**Computed in-plane Young's modulus, ionisation energy and minimum direct gap for single layers**

The table below lists the in-plane Young's modulus, ionisation energy and minimum direct gap of 9 single layers, all calculated with PBE+D3 in CP2K 2026.2.

```
crystal  in-plane Young's modulus (N/m)  ionisation energy (eV)  minimum direct gap (eV)
GaInTe2                           48.40                   5.361                     1.48
P                                 53.04                   5.212                     0.89
CdCl2                             27.61                   8.116                     3.96
As                                31.32                   4.138                     0.59
CdBr2                             27.36                   7.388                     3.30
Bi2Se3                            64.10                   5.965                     1.29
Al2SeS                            76.57                   5.954                     2.68
CdI2                              26.05                   6.423                     2.67
In2Se3                            76.57                   6.158                     0.67
```

CdCl2 has the largest minimum direct gap in the table, 3.96 eV, while As has the smallest, 0.59 eV. Where the ionisation energy is higher, the minimum direct gap tends to be larger too.

The trend does not hold for In2Se3 and GaInTe2. The ionisation energy of In2Se3 (6.158 eV) exceeds that of GaInTe2 (5.361 eV), while the minimum direct gap of In2Se3 (0.67 eV) is smaller than the 1.48 eV of GaInTe2. On average, the minimum direct gap comes to 3.31 eV for the 3 crystals that contain cadmium and to 1.27 eV for the rest. Compare Bi2Se3 and Al2SeS: almost equal in ionisation energy (5.965 eV and 5.954 eV), they part ways in minimum direct gap (1.29 eV and 2.68 eV).